The table holds 6 crystals that contain vanadium with their minimum direct gap, density and volume per atom, all calculated with PBE using GPAW.

<table>
<tr><th>crystal</th><th>minimum direct gap (eV)</th><th>density (g/cm³)</th><th>volume per atom (Å³)</th></tr>
<tr><td>Rb3VSe4 (I-42m)</td><td>1.34</td><td>2.876</td><td>44.983</td></tr>
<tr><td>TaVO5 (I4mm)</td><td>0.16</td><td>4.243</td><td>17.437</td></tr>
<tr><td>TaVO5 (Cmcm)</td><td>0.93</td><td>4.509</td><td>16.408</td></tr>
<tr><td>Ta2NbVO10 (Amm2)</td><td>1.91</td><td>4.718</td><td>16.735</td></tr>
<tr><td>VZn4AlO8 (P2/m)</td><td>0.58</td><td>5.270</td><td>10.520</td></tr>
<tr><td>Hf2VAlO8 (I-4)</td><td>1.79</td><td>7.407</td><td>10.516</td></tr>
</table>

The density runs from 2.876 g/cm³ for Rb3VSe4 up to 7.407 g/cm³ for Hf2VAlO8. The volume per atom and the density tend to move in opposite directions in this table, although a few rows break the pattern.

Compare Ta2NbVO10 and TaVO5 (Cmcm). The volume per atom of Ta2NbVO10 is larger (16.735 Å³ against 16.408 Å³), and still its density is higher (4.718 g/cm³ against 4.509 g/cm³). Although Ta2NbVO10 takes more room per atom than TaVO5 (Cmcm), it comes out denser, because its atoms average 48 u while those of TaVO5 (Cmcm) average 45 u.